## Calculated mean nearest-neighbour distance and formation energy of crystals that contain nitrogen

For each of 9 crystals that contain nitrogen, the mean nearest-neighbour distance and formation energy were calculated using PET-MAD-S 1.6 as implemented in UPET 0.3.1, and the results are collected in the following table.

| crystal | structure | mean nearest-neighbour distance (Å) | formation energy (eV/atom) |
|---|---|---|---|
| YN | zinc blende | 2.2796 | -1.71 |
| Ba2Hf2N3F3 | P-4m2 | 2.2794 | -2.61 |
| Al3InP3N | Pmm2 | 2.2498 | -0.61 |
| TaNbN2 | Pmm2 | 2.2157 | -1.37 |
| Tc2N | P6_3/mmc | 2.1363 | -0.24 |
| Ga2PN | R3m | 2.0665 | -0.31 |
| ScGaN2 | Cm | 1.9873 | -1.23 |
| GaAs3N4 | P3m1 | 1.9275 | 0.41 |
| Li3TlH8N4 | I-4 | 1.3295 | -0.39 |

Across the table, the formation energy is highest for GaAs3N4 (0.41 eV/atom) and lowest for Ba2Hf2N3F3 (-2.61 eV/atom). On the whole, the mean nearest-neighbour distance tends to be smaller where the formation energy is higher. A comparison of Tc2N and ScGaN2 runs against this tendency. Tc2N has the higher formation energy of the two (-0.24 eV/atom against -1.23 eV/atom), while its mean nearest-neighbour distance (2.1363 Å) is larger than that of ScGaN2 (1.9873 Å).